## Maximum atomic spin moment and density of states near the Fermi level for a set of crystals of three elements

For 15 crystals of three elements, the maximum atomic spin moment and density of states near the Fermi level were calculated with optB88-vdW. The calculations were run in SIESTA, and the results are collected in the table below. Before these calculations, all structures were relaxed with PBE. The mean atomic mass requires no calculation of the crystal. It is fixed by the composition.

| crystal | structure | mean atomic mass (u) | max. spin moment of an atom (μB) | DOS within 0.2 eV of the Fermi level (states/eV per atom) |
|---|---|---|---|---|
| MnCo2Pd | P4mm | 69.81 | 3.36 | 1.263 |
| BaCrSb2 | I4/mmm | 108.21 | 3.30 | 0.757 |
| Mn2Ni2N | Cmmm | 48.25 | 2.66 | 0.741 |
| BeFeNi2 | P4/mmm | 45.56 | 2.61 | 0.525 |
| Y2Al3Fe | R-3m | 52.43 | 2.22 | 0.864 |
| VWO4 | I-4m2 | 49.80 | 2.01 | 0.510 |
| SrCoO3 | cubic perovskite | 38.91 | 1.86 | 0.705 |
| Al2FeB6 | R-3m | 19.41 | 1.78 | 0.156 |
| Zr3VN | Cmcm | 67.72 | 1.75 | 0.879 |
| MnCo2Ni | P4mm | 57.87 | 1.66 | 1.445 |
| Co3Cu3Sn2 | R-3m | 75.61 | 1.57 | 1.091 |
| ScCrB4 | Pmmm | 23.37 | 1.23 | 0.230 |
| HfVO4 | I-4m2 | 48.90 | 1.02 | 0.576 |
| TiVO4 | I-4m2 | 27.13 | 0.96 | 0.542 |
| Cs2CuF4 | I4/mmm | 57.91 | 0.00 | 0.551 |

The density of states near the Fermi level ranges from 0.156 states/eV per atom for Al2FeB6 to 1.445 states/eV per atom for MnCo2Ni. A higher density of states near the Fermi level usually goes together with a higher mean atomic mass in this table. MnCo2Ni and BaCrSb2 run against this tendency. MnCo2Ni has the higher density of states near the Fermi level (1.445 states/eV per atom against 0.757 states/eV per atom), yet its mean atomic mass is lower (57.87 u against 108.21 u). Among the 4 entries that contain cobalt, the mean density of states near the Fermi level is 1.126 states/eV per atom. Among the other entries, it is 0.576 states/eV per atom.